Table of mean nearest-neighbour distance and maximum zone-centre phonon frequency without LO shift for crystals that contain strontium

The table below lists the mean nearest-neighbour distance and maximum zone-centre phonon frequency without LO shift of 8 crystals that contain strontium, which I calculated with SevenNet-0 in SevenNet. Unlike the other columns, the mean atomic mass was not calculated but obtained from the formula.

```
crystal    structure  mean atomic mass (u)  mean nearest-neighbour distance (Å)  max. phonon at Γ, no LO shift (cm⁻¹)
SrAgOF        P4/nmm                    58                                2.495                                   365
KSrLaTeO6      F-43m                    49                                2.188                                   754
Sr2NbSnO6       I4/m                    48                                2.186                                   632
Sr2CuTeO6      Fm-3m                    46                                2.139                                   650
SrAlGeH         P3m1                    47                                2.111                                  1001
Sr3ZrIrO7       I4mm                    55                                2.173                                   682
Sr2CaMoO6      Fm-3m                    41                                2.171                                   814
SrSi2         P4_132                    48                                2.692                                   323
```

The mean nearest-neighbour distance and the maximum zone-centre phonon frequency without LO shift mostly move in opposite directions in this table: a larger mean nearest-neighbour distance usually goes with a lower maximum zone-centre phonon frequency without LO shift. The tendency does not hold for KSrLaTeO6 and Sr2CuTeO6. The mean nearest-neighbour distance of KSrLaTeO6 is larger (2.188 Å, against 2.139 Å for Sr2CuTeO6). Its maximum zone-centre phonon frequency without LO shift is higher (754 cm⁻¹, against 650 cm⁻¹). In this set, the maximum zone-centre phonon frequency without LO shift is highest for SrAlGeH and lowest for SrSi2.